Listed here are 13 films with (11-20) faces that contain nitrogen and their work function and density of states near the Fermi level, each value calculated by CP2K with PBE. All structures had been relaxed with PBEsol before these calculations.

| crystal | crystal structure | film | work function (eV) | DOS within 0.2 eV of the Fermi level (states/eV per atom) |
|---|---|---|---|---|
| Al2CuSiN4(11-20) | P-6m2 | 4.7 Å | 4.9 | 0.299 |
| VWCN(11-20) | R3m | 4.5 Å | 4.6 | 0.553 |
| WMo2N3(11-20) | P-6m2 | 7.1 Å | 4.4 | 0.601 |
| WMoN2(11-20) | P3m1 | 7.3 Å | 4.2 | 0.460 |
| VN(11-20) | WC type | 5.4 Å | 4.0 | 0.759 |
| Nb2CN(11-20) | P3m1 | 4.9 Å | 4.0 | 0.344 |
| TaNbCN(11-20) | R3m | 9.4 Å | 3.9 | 0.446 |
| HfVN2(11-20) | P-6m2 | 8.8 Å | 3.8 | 0.529 |
| Ti4C3N(11-20) | R-3m | 4.5 Å | 3.7 | 0.502 |
| ZrTiN2(11-20) | P-6m2 | 4.6 Å | 3.4 | 0.676 |
| ZrTi2NbN4(11-20) | R3m | 7.7 Å | 3.1 | 0.493 |
| HfNbCN(11-20) | P-6m2 | 7.4 Å | 3.0 | 0.298 |
| HfMoN2(11-20) | P-6m2 | 9.0 Å | 2.8 | 0.546 |

Between work function and density of states near the Fermi level the table shows no evident link. Work function is largest for Al2CuSiN4(11-20) (4.9 eV) and smallest for HfMoN2(11-20) (2.8 eV).